## Net spin moment per atom and Fermi velocity of crystals of the CdI2 type

This table holds calculated net spin moment per atom and Fermi velocity for 9 crystals of the CdI2 type. The calculations used PBE and were run in SIESTA.

```
crystal  net moment per atom (μB)  mean Fermi velocity (×10⁵ m/s)
MnFe2                        1.75                           2.708
Fe2Pt                        2.02                           2.947
Co2Ru                        1.04                           3.136
FeCo2                        1.97                           3.144
Mg2Co                        0.42                           3.571
Co2Pd                        1.27                           3.675
NiIr2                        0.12                           3.833
CoCu2                        0.52                           4.030
Al2Co                        0.18                           4.625
```

In most cases, the crystal with the higher Fermi velocity has the smaller net spin moment per atom. The tendency does not hold for Fe2Pt and MnFe2. Here Fe2Pt has the higher Fermi velocity, 2.947 ×10⁵ m/s against 2.708 ×10⁵ m/s, but a larger net spin moment per atom, 2.02 μB against 1.75 μB. The mean net spin moment per atom is 1.91 μB for crystals that contain iron, of which there are 3. For the rest it is 0.59 μB. The net spin moment per atom ranges from 0.12 μB for NiIr2 to 2.02 μB for Fe2Pt. Co2Ru and FeCo2 have nearly the same Fermi velocity, 3.136 ×10⁵ m/s and 3.144 ×10⁵ m/s. Their net spin moments per atom differ clearly: 1.04 μB against 1.97 μB.